The table lists the surface energy and mean nearest-neighbour distance of 15 films with (11-20) faces, calculated with MACE-MPA-0+D3(BJ) in MACE 0.3.16.

| crystal | crystal structure | film | surface energy (J/m²) | mean nearest-neighbour distance (Å) |
|---|---|---|---|---|
| LiNbO3(11-20) | R3c | 7.7 Å | 1.335 | 1.90 |
| ScAlN2(11-20) | R-3m | 4.6 Å | 3.172 | 2.03 |
| HfC(11-20) | P6_3mc | 7.6 Å | 1.000 | 2.19 |
| GaInN2(11-20) | R-3m | 9.4 Å | 1.702 | 2.02 |
| Rb2LiFeF6(11-20) | P-3m1 | 9.1 Å | 0.482 | 2.12 |
| MgHgTeSe(11-20) | R3m | 6.7 Å | 0.372 | 2.64 |
| K2BrCl(11-20) | R-3m | 4.5 Å | 0.376 | 3.04 |
| Al2SbP(11-20) | P3m1 | 8.2 Å | 0.671 | 2.41 |
| BeSnAs2(11-20) | R3m | 8.0 Å | 0.802 | 2.35 |
| LiNbO2(11-20) | P6_3/mmc | 4.3 Å | 1.965 | 1.98 |
| In2AsP(11-20) | P3m1 | 6.4 Å | 0.668 | 2.56 |
| In5Sb2AsP2(11-20) | R3m | 6.5 Å | 0.609 | 2.62 |
| ZrZnO3(11-20) | R3c | 7.9 Å | 1.325 | 1.99 |
| Mg4Te3Se(11-20) | P3m1 | 9.0 Å | 0.448 | 2.66 |
| InP(11-20) | wurtzite | 8.4 Å | 0.720 | 2.52 |

The highest surface energy in the table belongs to ScAlN2(11-20) (3.172 J/m²), the lowest surface energy to MgHgTeSe(11-20) (0.372 J/m²). In most cases, the larger the mean nearest-neighbour distance, the lower the surface energy. The trend does not hold for InP(11-20) and Rb2LiFeF6(11-20), among others: InP(11-20) has the larger mean nearest-neighbour distance of the two (2.52 Å against 2.12 Å) but a higher surface energy (0.720 J/m² against 0.482 J/m²). A further departure occurs for ScAlN2(11-20) and LiNbO3(11-20): although ScAlN2(11-20) has a larger mean nearest-neighbour distance (2.03 Å versus 1.90 Å), its surface energy (3.172 J/m²) is higher than that of LiNbO3(11-20) (1.335 J/m²). ScAlN2(11-20) and GaInN2(11-20) have nearly the same mean nearest-neighbour distance, 2.03 Å and 2.02 Å, but their surface energy differs clearly, 3.172 J/m² against 1.702 J/m².